We collect here the band gap and ionisation energy of 6 films that contain tellurium. PW91 calculations in GPAW 26.7.0 provide every value. A prior relaxation with r2SCAN supplies the crystal structures for these calculations.

\begin{tabular}{lrrrr}
\hline
crystal & crystal structure & film & band gap (eV) & ionisation energy (eV) \\
\hline
BaTeS2(100) & P-42\_1m & 14.4 Å & 1.23 & 5.3 \\
Mg2TeSe(11-20) & – & 8 Å, Te at the surface & 2.70 & 6.1 \\
ZrGeTe4(110) & Cmc2\_1 & 11.6 Å & 0.46 & 4.6 \\
ZnBeHgTe3(010) & Cm & 6.4 Å & 1.57 & 5.3 \\
Tl2CdGeTe4(100) & I-42m & 4.2 Å & 0.60 & 4.9 \\
GeSn2Te2Se(11-20) & P3m1 & 8.5 Å & 0.79 & 4.8 \\
\hline
\end{tabular}

On the whole, the band gap grows with the ionisation energy: where the ionisation energy is higher, the band gap is mostly larger too. Tl2CdGeTe4(100) and GeSn2Te2Se(11-20) run against this trend: Tl2CdGeTe4(100) has the higher ionisation energy (4.9 eV against 4.8 eV), yet its band gap is smaller, 0.60 eV against 0.79 eV. The 3 crystals that contain germanium have a mean band gap of 0.62 eV, the others one of 1.83 eV. At the top of the range in band gap stands Mg2TeSe(11-20) with 2.70 eV. At the bottom stands ZrGeTe4(110) with 0.46 eV.